### Calculated elastic constant C11, estimated Vickers hardness and volume per atom for crystals that contain gallium

The table lists the elastic constant C11, estimated Vickers hardness and volume per atom of 12 crystals that contain gallium, calculated with PET-OMat-S in UPET.

```
crystal	structure	C11 (GPa)	estimated Vickers hardness (GPa)	volume per atom (Å³)
Ga3As2P	P3m1	125	6.2	22.81
AlGa4P3N2	R3m	164	8.2	16.78
Al3GaInP5	R3m	140	6.6	21.91
GaAlAs2	P3m1	120	5.9	23.67
GaIn3As4	P-43m	75	4.1	28.14
Al3Ga4Sb7	R3m	90	4.3	30.10
Al5Ga2N7	R3m	374	17.9	10.96
Al5GaAs3N3	P3m1	138	6.8	16.31
Ga3In4P7	R3m	116	5.4	24.03
GaAlP2	R3m	152	7.3	20.87
Ga3AsPN	P3m1	130	6.3	18.62
AlGa4Sb3As2	R3m	94	4.6	27.62
```

For most crystals, the higher the elastic constant C11, the higher the estimated Vickers hardness. Al3GaInP5 and Al5GaAs3N3 go against this. Al3GaInP5 has the higher elastic constant C11 (140 GPa against 138 GPa), yet its estimated Vickers hardness, 6.6 GPa, is lower than that of Al5GaAs3N3, 6.8 GPa. The highest elastic constant C11 belongs to Al5Ga2N7 with 374 GPa, the lowest elastic constant C11 to GaIn3As4 with 75 GPa. Splitting the table by whether the crystals contain nitrogen gives a mean elastic constant C11 of 202 GPa for those 4 and 114 GPa for the others.